# Films with (10-10) faces: ionisation energy and band gap

Let's start with the table. It has 10 films with (10-10) faces, and the ionisation energy and band gap for each come from calculations with r2SCAN in the unnamed code.

| crystal | crystal structure | film | ionisation energy (eV) | band gap (eV) |
|---|---|---|---|---|
| SiO2(10-10) | P3_121 | 10.0 Å | 8.40 | 4.5 |
| ZrGe2O6(10-10) | P-31m | 12.7 Å | 7.45 | 3.4 |
| Ga2InP3(10-10) | P6_3mc | 3.4 Å | 5.52 | 2.3 |
| Mg3Zn2CdO6(10-10) | P31m | 14.9 Å | 6.01 | 2.1 |
| GaP(10-10) | wurtzite | 16.6 Å | 5.42 | 1.6 |
| MgZn2Cd3O6(10-10) | P31m | 10.1 Å | 5.94 | 1.3 |
| MgZnSe2(10-10) | R-3m | 7.7 Å | 5.26 | 0.8 |
| InN(10-10) | wurtzite | 6.1 Å | 5.26 | 0.8 |
| CdO(10-10) | wurtzite | 12.6 Å | 5.67 | 0.5 |
| ScGaN2(10-10) | R-3m | 4.5 Å | 3.02 | 0.2 |

For ionisation energy, the two ends are SiO2(10-10) at 8.40 eV and ScGaN2(10-10) at 3.02 eV. There's a tendency here. Where the band gap is larger, the ionisation energy is usually higher as well. Not every crystal fits, though. Ga2InP3(10-10) has a band gap of 2.3 eV against 1.3 eV for MgZn2Cd3O6(10-10), but its ionisation energy, at 5.52 eV, is lower than the 5.94 eV of MgZn2Cd3O6(10-10).